Crystals of space group R3m: calculated mean nearest-neighbour distance and effective electron mass

For 8 crystals of space group R3m we collect here the mean nearest-neighbour distance and effective electron mass, obtained from calculations with PBE+D3 in GPAW. The mean atomic mass column needs no calculation, since it is fixed by the formula of each crystal.

```
crystal,mean atomic mass (u),mean nearest-neighbour distance (Å),electron mass (mₑ)
ZnSiN2,30.37,1.79,0.216
KBrO3,33.40,1.95,0.694
MgGa3InCdO8,42.05,2.04,0.221
Zn2TeS,72.60,2.41,0.121
GaSe,74.35,2.47,0.107
GaInSeS,73.89,2.51,0.121
Mg2TeS,52.07,2.53,0.236
CsGeBr3,89.05,2.87,0.195
```

As a rule, crystals with a larger effective electron mass tend to have a lower mean atomic mass, though the tendency is not strict. The tendency breaks down for Mg2TeS and ZnSiN2: Mg2TeS has the larger effective electron mass of the two (0.236 mₑ against 0.216 mₑ), yet its mean atomic mass (52.07 u) is higher than that of ZnSiN2 (30.37 u). In this set, no crystal exceeds KBrO3 in effective electron mass (0.694 mₑ), and none falls below GaSe (0.107 mₑ).